The table lists the electronic permittivity, minimum optical phonon frequency and static permittivity of 12 crystals of space group I-4 that contain oxygen, as calculated with r2SCAN in the unnamed code.

| crystal | electronic relative permittivity | min. optical phonon at Γ (cm⁻¹) | static relative permittivity |
|---|---|---|---|
| AlPO4 | 2.093 | 126.2 | 4 |
| GaPO4 | 2.362 | 138.6 | 4 |
| SnSiO4 | 2.466 | 121.2 | 5 |
| BPO4 | 2.529 | 238.3 | 5 |
| LiSiBO4 | 2.609 | 272.4 | 6 |
| BeTeO4 | 2.860 | 157.5 | 5 |
| LiGeBO4 | 2.872 | 241.9 | 6 |
| LiPbBO4 | 4.175 | 165.7 | 11 |
| LaYV2O8 | 4.554 | 117.6 | 17 |
| LuYV2O8 | 4.716 | 128.5 | 16 |
| YV2InO8 | 4.961 | 134.1 | 18 |
| YScV2O8 | 5.059 | 161.8 | 21 |

The minimum optical phonon frequency ranges from 117.6 cm⁻¹ for LaYV2O8 to 272.4 cm⁻¹ for LiSiBO4. The values show no evident connection between the minimum optical phonon frequency and the electronic permittivity. For AlPO4 and LuYV2O8, the minimum optical phonon frequencies of 126.2 cm⁻¹ and 128.5 cm⁻¹ are close, whereas the electronic permittivities, 2.093 and 4.716, are not.